## Crystals that contain indium: calculated effective electron mass, effective hole mass and density

This table gathers calculated values of effective electron mass, effective hole mass and density for 12 crystals that contain indium. The calculations used PBE and were run in Quantum ESPRESSO.

```
crystal     structure  electron mass (mₑ)  hole mass (mₑ)  density (g/cm³)
InP              R-3m                0.06            0.10             4.54
Ga2In3P5        I-4m2                0.06            0.14             4.41
AlIn4P5           I-4                0.07            0.17             4.23
ZnGaInTe4         I-4                0.10            0.20             5.45
YSc2In2N5        Immm                0.16            0.48             6.21
InB2PN2          P3m1                0.19            0.29             4.81
Al2GaInN4        P3m1                0.19            0.65             5.01
Al2InN3            Cm                0.21            0.63             4.76
Ga3In3WO12         R3                0.26            4.39             6.92
ScInN2          P-4m2                0.27            1.16             5.09
Y6ScInN8         C2/m                0.27            0.51             5.92
YSc2In2N5         R3m                0.56            0.43             6.25
```

Among these crystals, Ga3In3WO12 has the highest density (6.92 g/cm³) and AlIn4P5 the lowest (4.23 g/cm³). The density and the effective electron mass broadly rise together: where the density is higher, the effective electron mass is mostly larger.

Compare ZnGaInTe4 and Al2InN3: the density is higher for ZnGaInTe4 (5.45 g/cm³ against 4.76 g/cm³), while the effective electron mass of ZnGaInTe4 is smaller (0.10 mₑ against 0.21 mₑ). Likewise, YSc2In2N5 (Immm) combines a higher density than ScInN2 (6.21 g/cm³ compared with 5.09 g/cm³) with an effective electron mass that is smaller (0.16 mₑ compared with 0.27 mₑ). A similar density does not mean a similar effective electron mass: YSc2In2N5 (Immm) and YSc2In2N5 (R3m) have 6.21 g/cm³ and 6.25 g/cm³, but 0.16 mₑ and 0.56 mₑ. The 4 crystals that contain phosphorus have a mean density of 4.50 g/cm³, compared with 5.70 g/cm³ for the rest.